You'll find 6 films that contain iridium listed below together with their work function and density of states near the Fermi level, each calculated with optB88-vdW using CP2K 2026.2.

| crystal | crystal structure | film | work function (eV) | DOS within 0.2 eV of the Fermi level (states/eV per atom) |
|---|---|---|---|---|
| Ni3IrSi4(001) | – | 11 Å, Ir at the surface | 5.0 | 0.361 |
| PtIrSi2(100) | – | 7 Å, Ir at the surface | 5.1 | 0.532 |
| Pt2IrRuSi4(100) | – | 7 Å, Ru at the surface | 5.0 | 0.562 |
| NiPt2IrSi4(100) | – | 7 Å, Ni at the surface | 5.0 | 0.431 |
| YIrC2(010) | Amm2 | 11.6 Å | 4.3 | 0.177 |
| Ir3W(0001) | P6_3/mmc | 4.4 Å | 5.4 | 1.196 |

The work function is largest for Ir3W(0001), at 5.4 eV, and smallest for YIrC2(010), at 4.3 eV. There is a general tendency for the work function to be larger where the density of states near the Fermi level is higher. Pt2IrRuSi4(100) has a higher density of states near the Fermi level than PtIrSi2(100) (0.562 states/eV per atom against 0.532 states/eV per atom), but its work function, 5.0 eV, is smaller than that of PtIrSi2(100), 5.1 eV.